Table of degree of spin polarisation near the Fermi level and net spin moment per atom for 9 crystals of space group C2/m. The calculations were done in the unnamed plane-wave code with r2SCAN. All geometries had been relaxed with PBE before this step. The column for mean atomic mass is just taken from the formula, no calculation involved.

| crystal | degree of spin polarisation (%) | mean atomic mass (u) | net moment per atom (μB) |
|---|---|---|---|
| Fe4Ni | 70.63 | 56 | 2.341 |
| Mn5Al2Ga3 | 35.33 | 54 | 1.370 |
| Al2Ga3Fe5 | 46.04 | 54 | 1.205 |
| Cr2NiTe4 | 20.90 | 96 | 1.021 |
| Ni5Pt | 65.31 | 81 | 0.701 |
| Cd4Co3 | 9.61 | 89 | 0.686 |
| Mn3NiTe4 | 68.25 | 92 | 0.385 |
| Mn3CoTe4 | 39.89 | 92 | 0.338 |
| Mn3CrTe4 | 99.86 | 91 | 0.125 |

We see no clear connection between degree of spin polarisation near the Fermi level and net spin moment per atom for these crystals. Mn3CrTe4 comes out with the highest degree of spin polarisation near the Fermi level, 99.86 %. The lowest degree of spin polarisation near the Fermi level belongs to Cd4Co3, at 9.61 %.